# Crystals that contain niobium: calculated formation energy, density and volume per atom

This screening covered 15 crystals that contain niobium. Their formation energy, density and volume per atom were computed with PBE in SIESTA and are collected in the table. These results say nothing about whether each crystal can be made, and some of them exist only on paper.

| crystal | structure | formation energy (eV/atom) | density (g/cm³) | volume per atom (Å³) |
|---|---|---|---|---|
| TiNbN2 | P4/mmm | −1.56 | 6.794 | 10.3 |
| TiNb5N6 | Cmmm | −1.32 | 7.717 | 10.7 |
| TiNbV2O8 | Cmmm | −2.74 | 4.772 | 10.7 |
| NbVO4 | Pc | −2.57 | 5.125 | 11.2 |
| HfNbN2 | P4/mmm | −1.57 | 10.956 | 11.3 |
| Nb4AlC3 | P6_3/mmc | −0.66 | 6.893 | 13.1 |
| LiNbSO | Pmm2 | −1.55 | 3.957 | 15.5 |
| Ta2Nb2WMoP6 | Amm2 | −0.84 | 9.018 | 15.6 |
| NbP | WC type | −1.03 | 6.385 | 16.1 |
| Nb5Si3 | P6_3/mcm | −0.60 | 6.939 | 16.4 |
| TiTaNbAl5 | P4/mmm | −0.34 | 5.766 | 16.4 |
| TaNb2WSi4 | R3m | 0.01 | 8.154 | 16.9 |
| Nb5VSn2 | P-4m2 | −0.12 | 8.482 | 18.4 |
| TiNbSe4 | Cmmm | −0.86 | 5.370 | 23.5 |
| Y2NbTe2S | P-3m1 | −1.02 | 6.317 | 24.4 |

There is a general trend for the formation energy and the volume per atom to rise together, although it does not hold for every crystal. Compare TiTaNbAl5 and Y2NbTe2S. The formation energy of TiTaNbAl5 (−0.34 eV/atom) is higher than that of Y2NbTe2S (−1.02 eV/atom), but the volume per atom of TiTaNbAl5 (16.4 Å³) is smaller than that of Y2NbTe2S (24.4 Å³). The same kind of exception appears for Nb4AlC3 and NbP. With −0.66 eV/atom, Nb4AlC3 has a higher formation energy than NbP, which has −1.03 eV/atom. Even so, the volume per atom of Nb4AlC3 (13.1 Å³) is smaller than that of NbP (16.1 Å³). Averaged over the 3 crystals that contain oxygen, the formation energy is −2.29 eV/atom. For the remaining crystals the mean is −0.83 eV/atom. The highest formation energy in the table, 0.01 eV/atom, is found for TaNb2WSi4. At the other end, TiNbV2O8 has the lowest formation energy, −2.74 eV/atom.